**Calculated density and mean nearest-neighbour distance for a set of crystals of two elements**

The table below lists the density and mean nearest-neighbour distance of 9 crystals of two elements, calculated with r2SCAN in the unnamed code. The mean atomic mass depends only on the formula, so it is not a result of the calculations.

| crystal | structure | density (g/cm³) | mean nearest-neighbour distance (Å) | mean atomic mass (u) |
|---|---|---|---|---|
| Ge2B13 | R-3m | 3.394 | 1.80 | 19.1 |
| Si3C | P2_1/m | 2.583 | 2.02 | 24.1 |
| Al4Cu15 | P4/mmm | 7.536 | 2.52 | 55.8 |
| K2Br3 | R-3c | 2.952 | 3.23 | 63.6 |
| Cr3Rh | Pm-3n | 8.873 | 2.36 | 64.7 |
| Zn3Sb2 | P4_2/nmc | 5.909 | 2.63 | 87.9 |
| V3Pb | Pm-3n | 9.617 | 2.57 | 90.0 |
| AgBr | CsCl type | 6.877 | 3.09 | 93.9 |
| Ta2W | CdI2 type | 17.549 | 2.79 | 181.9 |

At the two ends of the density range stand Ta2W, at the top with 17.549 g/cm³, and Si3C, at the bottom with 2.583 g/cm³. On the whole, the higher the mean atomic mass, the higher the density. Zn3Sb2 goes against the trend when set beside Al4Cu15. Its mean atomic mass is higher, 87.9 u against 55.8 u, while its density is lower, 5.909 g/cm³ against 7.536 g/cm³. One might expect Zn3Sb2 to be denser than Al4Cu15, since its atoms are heavier. They also take up more room, however (24.7 Å³ per atom against 12.3 Å³), and this outweighs the extra mass.